### Exercise on crystals of four elements: elastic constant C11, Poisson's ratio, bulk modulus and elastic constant C33

Using SevenNet 0.13.0 at the SevenNet-0 level, we computed the elastic constant C11, Poisson's ratio, bulk modulus and elastic constant C33 of 10 crystals of four elements. The table collects these results.

```
crystal     structure  C11 (GPa)  Poisson's ratio  bulk modulus (GPa)  C33 (GPa)
HfZn4SiO8         I-4     133.22             0.38               112.6     150.20
Zr2SiSnO8       I-4m2     306.09             0.35               183.3     382.85
Zn3TeSeS         P3m1      84.20             0.35                56.3      97.00
CoSnBi2O6          R3     156.44             0.35                83.3     103.79
MgZnSeS          P3m1      83.88             0.33                53.9      89.47
ZrHfGe2O8       I-4m2     337.80             0.32               192.8     403.31
TaNbCN          P-6m2     424.21             0.31               279.4     651.69
MgZrAl2O6      P4/mmm     387.13             0.28               205.8     351.55
NbAlPb2O6      P4/mmm     303.21             0.28               168.7     246.86
Ba3Zr2HfO9     P4/mmm     292.03             0.26               155.3     290.90
```

The elastic constant C11 is highest for TaNbCN, at 424.21 GPa, and lowest for MgZnSeS, at 83.88 GPa. Crystals with a higher bulk modulus mostly have a higher elastic constant C11 as well, although this is a tendency rather than a strict rule. Compare HfZn4SiO8 with CoSnBi2O6. Although HfZn4SiO8 has the higher bulk modulus of the two (112.6 GPa against 83.3 GPa), its elastic constant C11 of 133.22 GPa is lower than the 156.44 GPa of CoSnBi2O6. Among the crystals that contain zinc, 3 in number, the elastic constant C11 averages 100.43 GPa. The other crystals average 315.27 GPa.